For 6 point defects in crystals that contain oxygen, the distance to the site's neighbours, change in volume per atom and maximum gap near the Fermi level given below were obtained from vdW-DF-C09 calculations performed with SIESTA 5.4.2.

```
crystal,crystal structure,defect,mean distance to neighbours (Å),change in volume (%),max. gap near the Fermi level (eV)
GeO2,rutile,6.25% Pb,2.120,3.0,0.481
MgZnO2,P4/mmm,10% In,2.203,3.4,1.298
LaYTa2O8,P2,12.5% Cl,2.491,15.9,3.785
Pb3O4,P4_2/mbc,"Sn-doped, cell of 28 atoms",2.128,-1.4,1.059
KLaTi2O6,P4/mmm,16.7% N,1.940,2.2,1.073
WO3,P6/mmm,3.7% Si,1.671,1.7,1.059
```

The distance to the site's neighbours tends to be larger where the change in volume per atom is larger, although the trend is not strict. Not all crystals follow this pattern. The change in volume per atom is larger for KLaTi2O6 with 16.7% N (2.2 %) than for Sn-doped Pb3O4 (-1.4 %), whereas the distance to the site's neighbours of KLaTi2O6 with 16.7% N (1.940 Å) is smaller than that of Sn-doped Pb3O4 (2.128 Å).